### Lattice parameter a, maximum zone-centre phonon frequency without LO shift and formation energy for crystals of space group P-43m that contain selenium

This table holds calculated lattice parameter a, maximum zone-centre phonon frequency without LO shift and formation energy of 8 crystals of space group P-43m that contain selenium. Method: PET-OMat-S, program: UPET. The mean atomic mass follows directly from the composition and was not calculated.

```
crystal     mean atomic mass (u)   a (Å)  max. phonon at Γ, no LO shift (cm⁻¹)  formation energy (eV/atom)
Cd4TeSe3                     102  6.3134                                 162.7                     -0.5748
CdNiAg3Se4                    90  6.1095                                 165.7                     -0.0598
ZnCd3Se4                      90  6.0894                                 178.4                     -0.6380
Zn4TeSe3                      78  5.8547                                 191.0                     -0.6358
Na2Cd3Se4                     78  6.4205                                 249.4                     -0.7340
Na3YZnSe4                     60  6.3554                                 251.0                     -0.9783
Mg4TeSe3                      58  6.1254                                 300.4                     -1.1439
Mg3ZnSe4                      57  5.9351                                 298.2                     -1.1074
```

Maximum zone-centre phonon frequency without LO shift ranges from 162.7 cm⁻¹ for Cd4TeSe3 to 300.4 cm⁻¹ for Mg4TeSe3. The maximum zone-centre phonon frequency without LO shift and the mean atomic mass tend to move in opposite directions: a higher maximum zone-centre phonon frequency without LO shift mostly comes with a lower mean atomic mass. The trend fails for Mg4TeSe3 against Mg3ZnSe4. Maximum zone-centre phonon frequency without LO shift: 300.4 cm⁻¹ and 298.2 cm⁻¹. Mean atomic mass: 58 u and 57 u. So Mg4TeSe3 has the higher maximum zone-centre phonon frequency without LO shift, yet its mean atomic mass is higher.